Calculated values of effective electron mass and band gap are reported here for 13 crystals that contain oxygen. They were obtained with Quantum ESPRESSO at the AM05 level. The crystal structures had previously been relaxed with PBEsol. Unlike the other columns, the mean atomic mass is obtained from the formula alone and not from the calculations. As is usual for AM05, the calculated band gaps are expected to be smaller than those obtained from measurement. The calculations say nothing about whether all of these crystals can be made. Some of them have so far been described only on paper.

| crystal | structure | mean atomic mass (u) | electron mass (mₑ) | band gap (eV) |
|---|---|---|---|---|
| GePb2O6 | C2 | 65 | 0.188 | 0.30 |
| Al2GaInO6 | R3 | 33 | 0.288 | 3.13 |
| YAl2GaO6 | R32 | 31 | 0.364 | 2.68 |
| ScInO3 | R3c | 42 | 0.394 | 2.85 |
| ScZnAlO4 | R3m | 29 | 0.402 | 3.22 |
| TiHgO3 | R-3c | 59 | 0.417 | 1.39 |
| Hf2GeO6 | C2 | 58 | 0.591 | 4.18 |
| TaSbO5 | I4mm | 55 | 0.906 | 1.82 |
| TiO2 | P3_221 | 27 | 1.142 | 3.44 |
| Mg2TiGeO6 | R3 | 27 | 1.352 | 3.32 |
| HfO2 | Pca2_1 | 70 | 1.825 | 4.44 |
| TaVIn2O8 | Amm2 | 49 | 2.472 | 3.29 |
| KLiTa2O6 | R3 | 50 | 2.657 | 4.59 |

On the whole, the band gap tends to be larger where the effective electron mass is larger. TiHgO3 and Al2GaInO6 provide a counterexample. The effective electron mass of TiHgO3 is larger (0.417 mₑ against 0.288 mₑ), but the band gap of TiHgO3 is smaller (1.39 eV against 3.13 eV). TaSbO5 and ScZnAlO4 also run counter to the trend: although the effective electron mass of TaSbO5 is larger (0.906 mₑ compared with 0.402 mₑ), its band gap, at 1.82 eV, is smaller than that of ScZnAlO4, at 3.22 eV. Of the crystals listed, 3 contain tantalum. Their effective electron mass averages 2.012 mₑ, whereas the remaining crystals average 0.696 mₑ. Across the table, the effective electron mass is largest for KLiTa2O6 (2.657 mₑ) and smallest for GePb2O6 (0.188 mₑ).